Calculated volume per atom, shear modulus, elastic constant C13 and elastic constant C11 for crystals that contain hafnium

For 14 crystals that contain hafnium, the table gives the volume per atom, shear modulus, elastic constant C13 and elastic constant C11 as calculated with MACE-MPA-0. The calculations were run in MACE 0.3.16.

```
crystal	volume per atom (Å³)	shear modulus (GPa)	C13 (GPa)	C11 (GPa)
Zr2HfTaN4 (P4mm)	11.8	105.5	175	436.05
HfTi2N3 (P-3m1)	10.3	150.0	166	454.31
HfNbC2 (P-3m1)	12.5	110.7	161	373.36
Hf2Co4SiGe (P4/mmm)	13.4	71.6	142	261.95
ZrHfSiSnO8 (I-4m2)	12.5	60.0	139	311.72
HfNbN (P3m1)	14.5	82.0	129	379.51
HfAlWC (R3m)	15.0	76.3	126	298.78
Hf2AlC (P6_3/mmc)	16.6	94.8	87	267.25
SrHfFe2O6 (R3)	12.3	56.1	85	251.96
Ba2ZrHfO6 (P4/mmm)	15.1	90.9	85	293.59
ZrHfGeSnO6 (R3m)	15.0	41.1	68	215.53
HfZnCu2Se4 (I-4)	23.7	15.6	49	74.64
HfSnS4 (I-4)	32.2	4.7	6	13.77
HfWS8 (P422)	19.6	39.5	-1	126.51
```

Of all the crystals here, HfTi2N3 has the highest shear modulus (150.0 GPa), while HfSnS4 has the lowest (4.7 GPa). There is a general tendency for the elastic constant C11 and the shear modulus to rise together, though not in every case.

Compare ZrHfSiSnO8 and Hf2AlC: the elastic constant C11 is higher for ZrHfSiSnO8 (311.72 GPa, against 267.25 GPa), but the shear modulus is lower (60.0 GPa, against 94.8 GPa). If you separate the 3 crystals that contain nitrogen from the others, the mean shear modulus comes to 112.5 GPa for them and 60.1 GPa for the rest.